# Calculated ionisation energy, band gap and electron affinity for films that contain tin

Calculated ionisation energy, band gap and electron affinity for 8 films that contain tin are tabulated here. Method: TPSS, program: VASP. Structures were relaxed beforehand with r2SCAN.

```
crystal            crystal structure    film  ionisation energy (eV)  band gap (eV)  electron affinity (eV)
SnO2(110)                     rutile   6.8 Å                     7.8          1.402                     6.4
GeSnO4(010)                     Cmmm  10.0 Å                     7.2          1.196                     6.0
HfSnO4(100)                   P2_1/m  11.3 Å                     6.9          2.277                     4.6
Sn3Te2Se(010)                   C2/m  13.1 Å                     4.5          0.600                     3.9
Sn3TeSe2(100)                   Immm   8.7 Å                     4.3          0.506                     3.8
GeSn2Te2Se(11-20)               P3m1   4.3 Å                     4.7          1.004                     3.7
SnPbTeSe(11-20)                  R3m   8.8 Å                     4.5          0.945                     3.6
NaSnP(11-20)                  P6_3mc   7.9 Å                     3.7          1.105                     2.6
```

As a rule, though not without exceptions, a crystal with a higher ionisation energy also has a larger band gap. Not every pair follows this. For Sn3Te2Se(010) the ionisation energy is 4.5 eV, for NaSnP(11-20) it is 3.7 eV, yet the band gap of Sn3Te2Se(010), at 0.600 eV, is smaller than the 1.105 eV of NaSnP(11-20). HfSnO4(100) has the largest band gap (2.277 eV), Sn3TeSe2(100) the smallest (0.506 eV).